A look at density of states near the Fermi level, work function and maximum atomic spin moment in films with (100) faces

Calculations with BLYP in SIESTA give the density of states near the Fermi level, work function and maximum atomic spin moment of 6 films with (100) faces, collected in the table below. The atoms sit where a prior relaxation with PBE placed them.

```
crystal	crystal structure	film	DOS within 0.2 eV of the Fermi level (states/eV per atom)	work function (eV)	max. spin moment of an atom (μB)
Ni2PtRu(100)	–	9 Å, Ru at the surface	1.7	4.6	0.91
Ni2Pd(100)	Immm	4.0 Å	1.7	3.9	0.89
NiPt(100)	–	9 Å, Pt at the surface	1.6	4.9	0.82
Ni2PdPt(100)	–	9 Å, Pd at the surface	1.5	4.6	0.86
Ni2CuPt(100)	–	9 Å, Cu at the surface	1.3	4.3	0.70
YTiSi(100)	P4/nmm	6.1 Å	1.2	2.6	0.53
```

Ni2PtRu(100) tops the list for maximum atomic spin moment with 0.91 μB, while YTiSi(100) comes last with 0.53 μB. By and large, the larger the maximum atomic spin moment, the higher the density of states near the Fermi level. The tendency has exceptions, among them Ni2PdPt(100) and NiPt(100). Although the maximum atomic spin moment of Ni2PdPt(100) is larger, at 0.86 μB against 0.82 μB, its density of states near the Fermi level is lower: 1.5 states/eV per atom against 1.6 states/eV per atom.